## Table of films that contain strontium with electron affinity and band gap

Below are 11 films that contain strontium with their electron affinity and band gap. All values are calculated: HSE06@PBE, run in GPAW. Structural relaxation was done separately, with PBEsol.

```
crystal,crystal structure,film,electron affinity (eV),band gap (eV)
SrF2(111),fluorite,13.3 Å,1.040,8.490
BaSrCl4(101),P4/mmm,12.3 Å,1.586,6.530
BaSrI2F2(010),P2_1/m,4.6 Å,1.614,5.382
BaSrNF(11-20),R3m,5.8 Å,1.659,1.214
CsSrCl3(110),Cmcm,8.3 Å,1.756,6.106
SrCaS2(110),–,"8 Å, Ca at the surface",1.975,3.378
Sr2Si(010),Pnma,10.2 Å,2.280,0.497
SrCaSi(010),Pnma,9.8 Å,2.340,0.689
Sr2Ca2SiGe(100),Pmn2_1,9.8 Å,2.472,0.586
SrZnNF(100),P4/nmm,5.5 Å,2.579,1.736
SrAlGeH(11-20),P3m1,8.5 Å,3.196,0.991
```

The electron affinity ranges from 1.040 eV for SrF2(111) to 3.196 eV for SrAlGeH(11-20). Where the band gap is larger, the electron affinity is mostly smaller. SrZnNF(100) and Sr2Si(010) go against this. SrZnNF(100) has the larger band gap (1.736 eV against 0.497 eV), yet its electron affinity is larger: 2.579 eV against 2.280 eV. I see one more departure in SrCaS2(110) and BaSrNF(11-20). Although SrCaS2(110) has the larger band gap at 3.378 eV (BaSrNF(11-20): 1.214 eV), the electron affinity of SrCaS2(110) is larger, at 1.975 eV compared with 1.659 eV for BaSrNF(11-20).